Distance to the site's neighbours and change in volume per atom of point defects in crystals that contain lead

This table records the calculated distance to the site's neighbours and change in volume per atom for 14 point defects in crystals that contain lead. All calculations were done with PBE in Quantum ESPRESSO 7.5.

| crystal | crystal structure | defect | mean distance to neighbours (Å) | change in volume (%) |
|---|---|---|---|---|
| Sc3PbC | P4/mmm | 12.5% N, −1.5% biaxial strain in the (001) plane | 2.249 | −0.245 |
| Sr3PbO | Pm-3m | F-doped, cell of 35 atoms | 2.721 | 1.206 |
| TiSnPb2O6 | I4mm | 16.7% F | 2.262 | 9.305 |
| Nb3Pb | Pm-3n | 25% In | 2.968 | −0.647 |
| La2TiPbO6 | R-3 | Sb-doped, cell of 40 atoms | 2.027 | 1.399 |
| SrTi2PbO6 | Pmm2 | 16.7% N | 1.975 | 2.391 |
| Pb2PF | R-3m | 25% S | 2.948 | 0.400 |
| Ba2PbO4 | I4/mmm | 5% F | 2.565 | 1.616 |
| MnPbO4 | Cmmm | Bi-doped, −1.2% biaxial strain in the (001) plane, cell of 24 atoms | 2.192 | 3.656 |
| PbClF | P4/nmm | 12.5% In, −1.5% biaxial strain in the (001) plane | 2.346 | −0.439 |
| Sn4PbSe5 | I4/mmm | 25% Cu | 2.939 | −2.918 |
| GePb | zinc blende | 25% Bi | 2.841 | 2.329 |
| SiPbC2 | P3m1 | 25% N | 1.738 | 6.331 |
| Pb6SeS5 | C2/m | 16.7% Bi | 2.926 | −0.694 |

A larger distance to the site's neighbours tended to go with a smaller change in volume per atom in this set. Against this tendency, GePb with 25% Bi had a larger distance to the site's neighbours than Sc3PbC with 12.5% N (2.841 Å against 2.249 Å) but a change in volume per atom that was larger (2.329 % against −0.245 %). The largest distance to the site's neighbours in the table was found for Nb3Pb with 25% In (2.968 Å), the smallest distance to the site's neighbours for SiPbC2 with 25% N (1.738 Å).